The distance to the site's neighbours and change in volume per atom of 7 point defects in crystals that contain sulfur fill the table below. None of these numbers is measured. SevenNet computes them all with SevenNet-l3i5+D3(BJ).

```
crystal,crystal structure,defect,mean distance to neighbours (Å),change in volume (%)
HfS2,CdI2 type,"N-doped, −1% biaxial strain in the (0001) plane, cell of 27 atoms",2.040,-0.45
Ga8Te3Se4S,P3m1,"Al-doped, cell of 48 atoms",2.399,0.07
HfSnS4,P-3m1,"As-doped, cell of 24 atoms",2.669,0.02
Ga3InS4,P3m1,"Br-doped, cell of 32 atoms",2.764,1.07
In4TeSe2S,P3m1,"Bi-doped, cell of 32 atoms",2.904,1.97
PtSn3Se2S6,Cm,"I-doped, cell of 24 atoms",2.945,3.45
W2Mo2Te3S5,P3m1,"Bi-doped, cell of 36 atoms",3.106,0.59
```

- Between N-doped HfS2, at -0.45 %, and I-doped PtSn3Se2S6, at 3.45 %, lie the changes in volume per atom of all the other crystals.
- Crystals with a larger change in volume per atom mostly have a larger distance to the site's neighbours as well.
- The trend does not hold for Bi-doped In4TeSe2S and Bi-doped W2Mo2Te3S5. The change in volume per atom of Bi-doped In4TeSe2S (1.97 %) exceeds that of Bi-doped W2Mo2Te3S5 (0.59 %), while the distance to the site's neighbours of Bi-doped In4TeSe2S (2.904 Å) is smaller than the 3.106 Å of Bi-doped W2Mo2Te3S5.
- The 3 crystals that contain selenium have a mean change in volume per atom of 1.83 %, while the others average 0.31 %.